Calculated mean nearest-neighbour distances for crystals with the rock-salt structure that contain selenium

The table listed the mean nearest-neighbour distances of 9 crystals with the rock-salt structure that contain selenium, calculated with rSCAN in GPAW 26.7.0. The mean atomic mass was not a calculated result. It followed directly from the chemical formula.

\begin{tabular}{lrr}
\hline
crystal & mean atomic mass (u) & mean nearest-neighbour distance (Å) \\
\hline
CuSe & 71 & 2.555 \\
ZnSe & 72 & 2.655 \\
MgSe & 52 & 2.735 \\
GeSe & 76 & 2.806 \\
CdSe & 96 & 2.840 \\
InSe & 97 & 2.930 \\
SnSe & 99 & 3.005 \\
SrSe & 83 & 3.134 \\
BaSe & 108 & 3.330 \\
\hline
\end{tabular}

A higher mean atomic mass mostly went together with a larger mean nearest-neighbour distance. The tendency did not hold for InSe and SrSe. With a higher mean atomic mass (97 u against 83 u), InSe nevertheless had the smaller mean nearest-neighbour distance of the two (2.930 Å against 3.134 Å).